Minimum optical phonon frequency and density of crystals of space group P-3m1

The following table holds calculated values. It gives the minimum optical phonon frequency and density for 8 crystals of space group P-3m1. The calculations used PBEsol in VASP 6.6.1. The formula of each crystal gives its mean atomic mass. No calculation is involved in that value.

```
crystal	min. optical phonon at Γ (cm⁻¹)	density (g/cm³)	mean atomic mass (u)
ZrMoN2	178.92	8.2	53.80
Zr3CN2	143.05	7.1	52.28
CoAgSn2	112.65	8.8	101.06
NiSn2	87.37	8.3	98.70
BaCd2As2	54.87	6.3	102.40
Sn2PbSe3	42.10	7.0	113.59
CaPb2Sb2	36.67	7.0	139.60
Pt2Ge3	25.94	11.5	121.61
```

- Where the mean atomic mass is higher, the minimum optical phonon frequency is usually lower.
- ZrMoN2 and Zr3CN2 form an exception. ZrMoN2 has the higher mean atomic mass of the two, with 53.80 u against 52.28 u. Its minimum optical phonon frequency, however, is higher, with 178.92 cm⁻¹ against 143.05 cm⁻¹.
- Among these crystals, the minimum optical phonon frequency is highest for ZrMoN2 (178.92 cm⁻¹). It is lowest for Pt2Ge3 (25.94 cm⁻¹).